## Volume per atom and density of crystals of space group Im-3m from calculation

For 9 crystals of space group Im-3m I calculated the volume per atom and density with SevenNet-l3i5, running the calculations in SevenNet. The results are in the table that follows. I did not calculate the mean atomic mass. It comes directly from the chemical formula.

```
crystal    volume per atom (Å³)  density (g/cm³)  mean atomic mass (u)
MnAl3Ni4                 12.007             6.41                    46
Hf4Ni7Ge6                14.130            10.79                    92
MnGa4                    17.600             6.30                    67
Y4InCu3                  22.905             5.99                    83
Ti3Fe5                   12.591             6.97                    53
Al7Pd3                   17.056             4.95                    51
YAl3F12                  14.267             2.89                    25
Fe7Ru                    11.633             8.78                    61
Fe5Co3                   10.799             8.77                    57
```

The volume per atom ranges from 10.799 Å³ for Fe5Co3 to 22.905 Å³ for Y4InCu3. On the whole, the density is lower where the volume per atom is larger, though not in every case. The tendency does not hold for Hf4Ni7Ge6 and MnAl3Ni4. The volume per atom of Hf4Ni7Ge6 is 14.130 Å³ and that of MnAl3Ni4 is 12.007 Å³, but the density of Hf4Ni7Ge6, 10.79 g/cm³, is higher than the 6.41 g/cm³ of MnAl3Ni4. Compared with MnAl3Ni4, Hf4Ni7Ge6 has the larger volume per atom and still the higher density, because its mean atomic mass of 92 u exceeds the 46 u of MnAl3Ni4.